Below are 15 crystals of four elements. Their mean nearest-neighbour distance and minimum optical phonon frequency were computed at the PET-MAD-S 1.6 level with UPET 0.3.1. The mean atomic masses require no calculation. They are taken from the formulas.

```
crystal      structure  mean atomic mass (u)  mean nearest-neighbour distance (Å)  min. optical phonon at Γ (cm⁻¹)
ScGa2B3N6           Cm                  25.1                               1.6677                          -126.30
HfSi2Ge3N8          C2                  40.3                               1.7741                           104.65
KTlAs2F12          P-1                  38.8                               1.8877                            41.91
Ti2V2CN3          Pmm2                  31.5                               2.0640                          -119.31
NbV2CN2           Immm                  39.1                               2.0834                            24.44
ScTiCN             R3m                  29.7                               2.1797                           196.03
Y2Sc3AlN6         C2/m                  35.3                               2.2163                          -125.84
AlMo4SiN2        P-6m2                  58.4                               2.2965                            67.65
YAgSO            I-4m2                  61.2                               2.4786                          -244.99
Mg5Hg3SeS7        P3m1                  64.2                               2.4868                            18.20
Ta4AlTe4Se4      F-43m                 121.3                               2.5505                            45.83
KIn2TlC2         P-6m2                  82.9                               2.5696                            33.85
RbLiNb2Se6         R32                  75.2                               2.6362                          -110.55
CdHg3Te2S2      P4/mmm                 129.2                               2.8495                           -33.92
Tl2BiSbTe4        C2/m                 156.2                               3.1912                            34.61
```

For ScTiCN the minimum optical phonon frequency is 196.03 cm⁻¹, the highest value in the table. For YAgSO it is -244.99 cm⁻¹, the lowest value. Does the minimum optical phonon frequency follow the mean atomic mass? For these crystals, no clear pattern emerges.

Look at the signs of the phonon frequencies in the table. A negative value marks an imaginary frequency. Such a frequency tells us that this form of the structure is not stable. Calculations of this kind do not tell us whether all of these crystals can be made. Some of them exist only on paper.